Here are 8 crystals of four elements with their Young's modulus and formation energy. The values were calculated with PET-OMat-S, using UPET.

```
crystal,structure,Young's modulus (GPa),formation energy (eV/atom)
In2CoNiCu2,P-6m2,41,0.099
In2BSbAs2,Imm2,82,0.030
Y2Zn4CoPb4,Pmm2,63,-0.152
Ga3InSb2As2,P3m1,70,-0.188
ZrMnInAu,P4mm,54,-0.203
MnFeNi4Pt2,P-4m2,223,-0.213
Li2MgMnPd4,R-3m,92,-0.497
PtIr3Si3Ge,Pm,212,-0.620
```

In2CoNiCu2 has the highest formation energy in the table, at 0.099 eV/atom. The lowest formation energy belongs to PtIr3Si3Ge, at -0.620 eV/atom. On the whole, the formation energy goes down as the Young's modulus goes up: where the Young's modulus is higher, the formation energy is mostly lower. The tendency does not hold for In2BSbAs2 and ZrMnInAu. Although In2BSbAs2 has a higher Young's modulus (82 GPa against 54 GPa), its formation energy (0.030 eV/atom) is higher than that of ZrMnInAu (-0.203 eV/atom). Averaged over the 4 crystals that contain indium, the formation energy is -0.066 eV/atom. For the remaining crystals the mean is -0.370 eV/atom.